Band gaps in crystals that contain zinc

The table holds calculated band gaps. It covers 17 crystals that contain zinc. The calculations used DD-RSH-CAM in VASP. The crystal structures were relaxed beforehand with a different method, PBEsol. The mass column needs no calculation. The formula fixes it.

| crystal | mean atomic mass (u) | band gap (eV) |
|---|---|---|
| MgZnAl2Ga2O8 (Imm2) | 29 | 7.114 |
| Li2ZnSiS4 (I-4) | 29 | 5.084 |
| MgZnO2 (I-42d) | 30 | 5.357 |
| ZnAlGaO4 (Imma) | 32 | 6.666 |
| TiZnN2 (I-42d) | 35 | 3.083 |
| ZnAlPS (R3m) | 39 | 3.186 |
| ZnO (zinc blende) | 41 | 3.214 |
| ZnO (rock salt) | 41 | 3.746 |
| ZnCu2SiS4 (I-4) | 44 | 3.479 |
| Zn3Al3As2PS3 (Cm) | 46 | 2.757 |
| ZnAlAsS (R3m) | 50 | 2.445 |
| ZnIn2S4 (P-42m) | 60 | 2.924 |
| ZnIn2Se2S2 (Cmm2) | 74 | 2.208 |
| ZnAu2SiS4 (I-4) | 77 | 1.889 |
| Mg2ZnAl3Sb3Te3 (Cm) | 79 | 2.184 |
| ZnAlSbTe (R3m) | 85 | 2.086 |
| ZnIn2Se4 (P-42m) | 87 | 2.006 |

The band gap ranges from 1.889 eV for ZnAu2SiS4 to 7.114 eV for MgZnAl2Ga2O8. There is a negative tendency. Where the mean atomic mass is higher, the band gap is mostly smaller. Compare ZnCu2SiS4 and TiZnN2. The mean atomic mass of ZnCu2SiS4 is higher: 44 u against 35 u. But its band gap is larger: 3.479 eV against 3.083 eV. Of the crystals listed, 5 contain oxygen. Mean band gap: 5.219 eV. Mean for the remainder: 2.778 eV.